Crystals of space group R32 that contain silver: band gap and lattice parameter a

For 6 crystals of space group R32 that contain silver, we calculated the band gap and lattice parameter a with PBEsol, running Quantum ESPRESSO. Here is what came out.

```
crystal    band gap (eV)  a (Å)
AgP2HO6            0.000  4.745
LiTa2AgO6          1.964  5.348
Ta2CuAgO6          0.787  5.305
KTa2AgO6           2.105  5.581
LiNb2AgO6          1.335  5.335
Mg5Ag              0.000  5.346
```

The lattice parameter a is largest for KTa2AgO6 and smallest for AgP2HO6, with values of 5.581 Å and 4.745 Å. As a rough rule here, the larger the band gap, the larger the lattice parameter a. A case that breaks the pattern is Ta2CuAgO6 next to Mg5Ag. Its band gap is larger, 0.787 eV compared with 0.000 eV, and still its lattice parameter a is smaller, 5.305 Å compared with 5.346 Å. If we take only the 3 crystals that contain tantalum, their mean lattice parameter a is 5.411 Å, while the rest of the table averages 5.142 Å.

Band gaps from PBEsol usually fall short of the measured values.